Point defects in crystals that contain cadmium, with calculated distance to the site's neighbours and change in volume per atom

This table holds calculated distance to the site's neighbours and change in volume per atom for 9 point defects in crystals that contain cadmium. The method was PBE+D3(BJ), and the program CP2K.

| crystal | crystal structure | defect | mean distance to neighbours (Å) | change in volume (%) |
|---|---|---|---|---|
| In2CdSe4 | Aem2 | 25% Sn | 2.723 | 1.644 |
| CdTe | P3_121 | Sb-doped, cell of 24 atoms | 2.788 | -0.084 |
| Cd2AsCl | R3m | 12.5% S, +2.4% biaxial strain in the (0001) plane | 2.609 | -0.512 |
| CdHg5S6 | Pm | 10% Al | 2.304 | -1.201 |
| Cd2SeS | R3m | 25% Sb | 2.736 | 2.186 |
| HgCdSe2 | P3m1 | 11.1% In | 2.660 | 0.773 |
| ZnCd2HgTe4 | I-4 | Bi-doped, cell of 32 atoms | 3.059 | 2.400 |
| ZnCd2Hg3Se6 | Cm | 16.7% Cl | 3.025 | 8.179 |
| Cd4TeSe2S | P3m1 | Hg-doped, cell of 32 atoms | 2.664 | 0.224 |

Of all entries, Bi-doped ZnCd2HgTe4 has the largest distance to the site's neighbours (3.059 Å) and CdHg5S6 with 10% Al the smallest (2.304 Å). In general, the change in volume per atom is larger where the distance to the site's neighbours is larger.

One departure from this concerns Sb-doped CdTe and In2CdSe4 with 25% Sn. Although the distance to the site's neighbours of Sb-doped CdTe is larger, at 2.788 Å against 2.723 Å, its change in volume per atom is smaller, at -0.084 % against 1.644 %. A mean distance to the site's neighbours of 2.568 Å is found for the 3 crystals that contain sulfur, and one of 2.811 Å for the others.